**Films that contain germanium: calculated electron affinity, minimum direct gap and ionisation energy**

In this example we computed the electron affinity, minimum direct gap and ionisation energy of 8 films that contain germanium. Every calculation used PBEsol+D3 and was run in GPAW. We did not relax the structures in this step. They had already been relaxed with PBEsol.

<table>
<tr><th>crystal</th><th>crystal structure</th><th>film</th><th>electron affinity (eV)</th><th>minimum direct gap (eV)</th><th>ionisation energy (eV)</th></tr>
<tr><td>SiGeO4(100)</td><td>P-42_1m</td><td>8.6 Å</td><td>5.429</td><td>2.974</td><td>8.40</td></tr>
<tr><td>Ge3N4(0001)</td><td>P6_3/m</td><td>6.2 Å</td><td>4.913</td><td>1.218</td><td>6.13</td></tr>
<tr><td>Ge2SiN4(010)</td><td>P2_1/m</td><td>7.6 Å</td><td>4.884</td><td>1.025</td><td>5.91</td></tr>
<tr><td>Si2GeSnC2(010)</td><td>Cm</td><td>6.9 Å</td><td>4.579</td><td>0.456</td><td>4.82</td></tr>
<tr><td>ZnGeN2(100)</td><td>Pna2_1</td><td>8.2 Å</td><td>4.447</td><td>1.266</td><td>5.65</td></tr>
<tr><td>SnGeSiC(11-20)</td><td>P3m1</td><td>7.4 Å</td><td>4.338</td><td>0.269</td><td>4.61</td></tr>
<tr><td>MgGeAs2(010)</td><td>Pna2_1</td><td>4.2 Å</td><td>4.120</td><td>1.296</td><td>5.42</td></tr>
<tr><td>Na2ZnGeO4(110)</td><td>C222_1</td><td>10.9 Å</td><td>2.817</td><td>2.679</td><td>5.50</td></tr>
</table>

The ionisation energy and the electron affinity tended to move together. Crystals whose ionisation energy was higher mostly had an electron affinity that was larger. Not all crystals followed this. Compared with Si2GeSnC2(010), Na2ZnGeO4(110) had a higher ionisation energy, 5.50 eV against 4.82 eV, and still a smaller electron affinity, 2.817 eV against 4.579 eV. With an ionisation energy of 5.42 eV, MgGeAs2(010) was almost level with Na2ZnGeO4(110) at 5.50 eV. The electron affinity, however, was 4.120 eV for MgGeAs2(010) and 2.817 eV for Na2ZnGeO4(110). The electron affinity was largest for SiGeO4(100) at 5.429 eV and smallest for Na2ZnGeO4(110) at 2.817 eV.